**Worked example: band gap and effective electron mass of crystals that contain phosphorus**

The values in the table are not measured but calculated: band gap and effective electron mass for 10 crystals that contain phosphorus, obtained with PBEsol in VASP 6.6.1. The atomic positions and cell shapes come from an earlier relaxation with PBE. The mean atomic mass is not a result of the calculations. It follows directly from the chemical formula.

```
crystal     structure  band gap (eV)  electron mass (mₑ)  mean atomic mass (u)
AlGa2As2P        P3m1           0.72                 0.1                 57.87
K2NaAlAsP        Ima2           1.16                 0.2                 39.01
Al5AsP4           R3m           1.21                 0.3                 33.37
Si2P2O         Cmc2_1           1.41                 0.5                 26.82
K3PS4           I-42m           2.52                 0.5                 34.56
Al4As3PO16        I-4           4.21                 0.7                 25.82
Zr2As3PS12         Pm           0.91                 0.8                 45.72
Sn3PO4F3           R3           3.79                 0.9                 46.19
Al4AsP3O16        I-4           4.74                 0.9                 22.16
Sc2P3H3O9      P6_3/m           4.61                 1.9                 19.40
```

In this set, no crystal has an effective electron mass above that of Sc2P3H3O9 (1.9 mₑ), and none has one below that of AlGa2As2P (0.1 mₑ). If we order the crystals by effective electron mass, the band gap mostly increases along the list as well.

Not every pair follows this. Although Zr2As3PS12 has a larger effective electron mass than Si2P2O (0.8 mₑ against 0.5 mₑ), its band gap is smaller (0.91 eV against 1.41 eV). Splitting the table helps: the 5 crystals that contain oxygen average 1.0 mₑ in effective electron mass, while the others average 0.4 mₑ.

The calculations say nothing about whether each of these crystals can be made. Some of them exist only on paper so far.